# Calculated formation energy and volume per atom for crystals of space group Fmm2 that contain phosphorus

PBE+D3(BJ) calculations in VASP 6.6.1 supply the formation energy and volume per atom for the 10 crystals of space group Fmm2 that contain phosphorus of this table. No calculation is needed for the mean atomic mass, which the formula fixes.

| crystal | formation energy (eV/atom) | volume per atom (Å³) | mean atomic mass (u) |
|---|---|---|---|
| AlB6PN6 | -0.7947 | 10.621 | 15 |
| BP | 0.0247 | 15.849 | 21 |
| AlB7P8 | 0.1473 | 16.095 | 22 |
| AlB6P7 | 0.0921 | 16.336 | 22 |
| AlB4P5 | 0.3965 | 17.112 | 23 |
| InB6P7 | 0.1702 | 16.734 | 28 |
| Cu2SiP2Cl2 | -0.1888 | 20.942 | 41 |
| TiCu2P2Cl2 | -0.3908 | 19.908 | 44 |
| Cu2SnP2Cl2 | -0.1884 | 20.582 | 54 |
| Cu2PbP2Cl2 | -0.2099 | 22.035 | 67 |

The volume per atom ranges from 10.621 Å³ for AlB6PN6 to 22.035 Å³ for Cu2PbP2Cl2. Crystals with a higher mean atomic mass tend to have a larger volume per atom, though not in every case. InB6P7 runs against this: its mean atomic mass is higher than that of AlB4P5 (28 u against 23 u), yet its volume per atom is smaller (16.734 Å³ against 17.112 Å³). The 4 crystals that contain chlorine have a mean volume per atom of 20.867 Å³. The others average 15.458 Å³.